**Table of density and mean nearest-neighbour distance for crystals of space group P-1**

In this exercise we work with 14 crystals of space group P-1, whose density and mean nearest-neighbour distance were computed at the MACE-MPA-0 level in MACE. Keep in mind that the mean atomic mass follows from the formula alone.

\begin{tabular}{lrrr}
\hline
crystal & density (g/cm³) & mean nearest-neighbour distance (Å) & mean atomic mass (u) \\
\hline
Nb2RuWO8 & 7.55 & 2.052 & 49.89 \\
TiTa2NbO8 & 7.38 & 2.018 & 52.56 \\
ZrHf2TiO8 & 6.99 & 2.030 & 52.01 \\
Y5Al3O12 & 5.15 & 1.999 & 35.87 \\
MgZnO2 & 5.09 & 2.134 & 30.42 \\
RuP4 & 4.79 & 2.216 & 44.99 \\
Ba3Sn2B6O16 & 4.60 & 1.627 & 35.94 \\
Sc2Al4GaInO12 & 4.46 & 1.846 & 28.72 \\
NbAsO4 & 4.46 & 1.843 & 38.64 \\
Li3InMo2As2O14 & 4.20 & 1.821 & 31.88 \\
Li4TeO5 & 4.06 & 1.997 & 23.54 \\
Na2NiH4Se2O10 & 3.30 & 1.558 & 22.45 \\
K4SnO4 & 2.95 & 2.319 & 37.68 \\
Li4SiO4 & 2.30 & 1.808 & 13.32 \\
\hline
\end{tabular}

At the top of the range stands Nb2RuWO8, with a density of 7.55 g/cm³. At the bottom stands Li4SiO4, with 2.30 g/cm³. If the rows are compared pairwise, the one with the higher mean atomic mass usually also has the higher density. Against the tendency, K4SnO4 combines a higher mean atomic mass than Sc2Al4GaInO12 (37.68 u against 28.72 u) with a density that is lower (2.95 g/cm³ against 4.46 g/cm³). Density is the mean atomic mass divided by the volume per atom. For K4SnO4 the volume per atom is 21.2 Å³, against 10.7 Å³ for Sc2Al4GaInO12, which is enough to make K4SnO4 the less dense crystal even though its atoms are heavier. Splitting the table helps. For the 3 crystals that contain niobium, the mean density is 6.46 g/cm³, and for the remaining ones it is 4.35 g/cm³.